Computed mean nearest-neighbour distance, minimum direct gap and effective electron mass across crystals of space group P4/mmm

Calculations with r2SCAN in VASP give the mean nearest-neighbour distance, minimum direct gap and effective electron mass of 12 crystals of space group P4/mmm, collected in the table below.

| crystal | mean nearest-neighbour distance (Å) | minimum direct gap (eV) | electron mass (mₑ) |
|---|---|---|---|
| Sr3HfTi2O9 | 2.13 | 2.6 | 0.677 |
| SrSn2PbO6 | 2.20 | 3.1 | 0.261 |
| Cs2YAgI6 | 3.18 | 2.1 | 0.549 |
| BaZrAl2O6 | 2.00 | 2.5 | 0.650 |
| Sr3Hf2TiO9 | 2.16 | 2.6 | 0.738 |
| K2PdCl4 | 2.58 | 1.8 | 1.074 |
| ZrSn2Pb3O9 | 2.21 | 3.1 | 0.359 |
| KHf2AlO6 | 2.15 | 1.0 | 0.380 |
| La2ScAlS6 | 2.54 | 1.6 | 0.469 |
| Ba4Zr3TiO12 | 2.23 | 2.4 | 0.782 |
| Mg2ZrHfO6 | 2.19 | 1.8 | 0.298 |
| Cs2CdPbBr6 | 3.04 | 2.5 | 0.324 |

K2PdCl4 tops the list for effective electron mass with 1.074 mₑ, while SrSn2PbO6 comes last with 0.261 mₑ. Whatever connection there may be between effective electron mass and minimum direct gap, it does not show up in these numbers. Split the table in two. The 3 crystals that contain lead average 0.315 mₑ in effective electron mass, the remainder 0.624 mₑ.